Volume per atom and formation energy of crystals of space group Cc that contain oxygen

For 10 crystals of space group Cc that contain oxygen, volume per atom and formation energy were calculated with PBE+U using VASP and are tabulated below.

| crystal | volume per atom (Å³) | formation energy (eV/atom) |
|---|---|---|
| Ca3MnO4F | 13.1 | -3.002 |
| Mg2VAlO5 | 10.9 | -2.951 |
| LiV2O2F3 | 11.4 | -2.904 |
| Li2VP2O8 | 12.8 | -2.690 |
| Li3Fe3OF7 | 11.7 | -2.660 |
| Ba2VFeO5 | 15.2 | -2.588 |
| Li2NbFe3O8 | 10.8 | -2.204 |
| Mn2CrO4 | 11.5 | -2.186 |
| Li2Mn3SnO8 | 10.8 | -2.112 |
| CoAs3O9 | 16.0 | -1.488 |

Mean volume per atom: 11.5 Å³ for the 5 crystals that contain lithium, 13.3 Å³ for the rest. Formation energy and volume per atom show no clear relation in this table.